**Computed density of states near the Fermi level and work function for films with (001) faces**

The table that follows gathers 11 films with (001) faces together with their density of states near the Fermi level and work function. The values are not measured but calculated, with LDA as implemented in GPAW. The geometries come from an earlier relaxation with r2SCAN.

```
crystal,crystal structure,film,DOS within 0.2 eV of the Fermi level (states/eV per atom),work function (eV)
Hf2Ta3(001),C2/m,14.5 Å,1.25,3.62
TiGe2(001),Fddd,10.9 Å,0.77,4.38
CoWP(001),Pnma,13.4 Å,0.64,4.61
Ti2MoSi6(001),C222,12.9 Å,0.62,3.92
HfTa2Si6(001),C222,13.3 Å,0.50,4.41
TiRuO4(001),P2_1/c,4.9 Å,0.43,6.08
Ta2NbC3(001),Cmcm,8.9 Å,0.36,3.99
TiTa2C3(001),Immm,9.3 Å,0.35,4.38
YC2(001),I4/mmm,12.3 Å,0.30,4.64
MgZn2(001),C2/c,9.7 Å,0.28,4.00
Hf2NbC3(001),I4/mmm,13.6 Å,0.21,3.86
```

The largest work function in the table belongs to TiRuO4(001) and the smallest to Hf2Ta3(001). I can see no clear relation between work function and density of states near the Fermi level in this table.